### Computed lattice parameter a and transverse speed of sound for a set of crystals of the CsCl type

The table lists the lattice parameter a and transverse speed of sound of 17 crystals of the CsCl type, calculated with SevenNet-l3i5 in SevenNet. The mean atomic mass in the table was obtained from the chemical formula and was not a result of the calculations.

| crystal | mean atomic mass (u) | a (Å) | transverse speed of sound (km/s) |
|---|---|---|---|
| ScCd | 79 | 3.5474 | 1.73 |
| LuAu | 186 | 3.5334 | 1.23 |
| ScAg | 76 | 3.4417 | 1.76 |
| PtSn | 157 | 3.3804 | 0.30 |
| MgAg | 66 | 3.3358 | 1.50 |
| TaNb | 137 | 3.3214 | 0.92 |
| NbMo | 94 | 3.2440 | 2.13 |
| HfCu | 121 | 3.2355 | 1.68 |
| ScRu | 73 | 3.2145 | 2.39 |
| TiCu | 56 | 3.0794 | 2.26 |
| GaRu | 85 | 3.0348 | 1.84 |
| AlRh | 65 | 3.0057 | 2.47 |
| AlRu | 64 | 3.0053 | 2.87 |
| RuSi | 65 | 2.9397 | 2.91 |
| MnNi | 57 | 2.9174 | 2.90 |
| AlNi | 43 | 2.8863 | 2.76 |
| VMn | 53 | 2.8752 | 2.57 |

With 2.91 km/s, RuSi showed the highest transverse speed of sound of all entries. At the other end, the transverse speed of sound of PtSn was 0.30 km/s. In most cases, a larger lattice parameter a was accompanied by a lower transverse speed of sound. Compared with TaNb, ScCd had a larger lattice parameter a (3.5474 Å against 3.3214 Å) but a higher transverse speed of sound (1.73 km/s against 0.92 km/s), contrary to the trend. An additional deviation was observed between RuSi and VMn. Compared with VMn, RuSi showed a larger lattice parameter a (2.9397 Å against 2.8752 Å), while its transverse speed of sound was higher (2.91 km/s against 2.57 km/s).